Mean nearest-neighbour distance, longitudinal speed of sound, Young's modulus and elastic constant C12 computed for a set of crystals that contain calcium

Each of the 13 crystals that contain calcium in the table was calculated with SevenNet-0 in SevenNet, and the table gives the resulting mean nearest-neighbour distance, longitudinal speed of sound, Young's modulus and elastic constant C12. The calculations describe the crystals as given, but they cannot show whether each one can be made, and some have so far existed only on paper.

| crystal | mean nearest-neighbour distance (Å) | longitudinal speed of sound (km/s) | Young's modulus (GPa) | C12 (GPa) |
|---|---|---|---|---|
| CaCuO2 (P4/mmm) | 2.08 | 6.39 | 149 | 145 |
| CaLaTiAlO6 (F-43m) | 2.06 | 7.87 | 254 | 122 |
| Ca2MgSO6 (Fm-3m) | 1.93 | 8.36 | 193 | 115 |
| Ba2Ca2Zn3HgO8 (P4/mmm) | 2.17 | 4.58 | 90 | 95 |
| Ca6ZrO8 (Fm-3m) | 2.28 | 7.19 | 147 | 62 |
| Ca2FeMoSi2 (P-4m2) | 2.62 | 4.52 | 67 | 60 |
| CaCuSi (P-62m) | 2.71 | 5.41 | 78 | 53 |
| CaAgAs (P-62m) | 2.86 | 3.82 | 56 | 38 |
| Ca3SnO (Pm-3m) | 2.62 | 5.03 | 77 | 37 |
| RbCaCO3F (P-6m2) | 1.81 | 5.06 | 60 | 31 |
| Ca3GeS (Pm-3m) | 2.85 | 5.74 | 63 | 22 |
| Ca3SnS (Pm-3m) | 2.87 | 4.99 | 57 | 21 |
| Ca3SnSe (Pm-3m) | 2.93 | 4.89 | 60 | 19 |

As a rule, though not without exceptions, the Young's modulus is higher for crystals whose longitudinal speed of sound is higher. The tendency does not hold for RbCaCO3F and Ba2Ca2Zn3HgO8. Although the longitudinal speed of sound of RbCaCO3F is higher (5.06 km/s compared with 4.58 km/s), its Young's modulus of 60 GPa is lower than the 90 GPa of Ba2Ca2Zn3HgO8. In longitudinal speed of sound, the table spans from CaAgAs, at 3.82 km/s, up to Ca2MgSO6, at 8.36 km/s.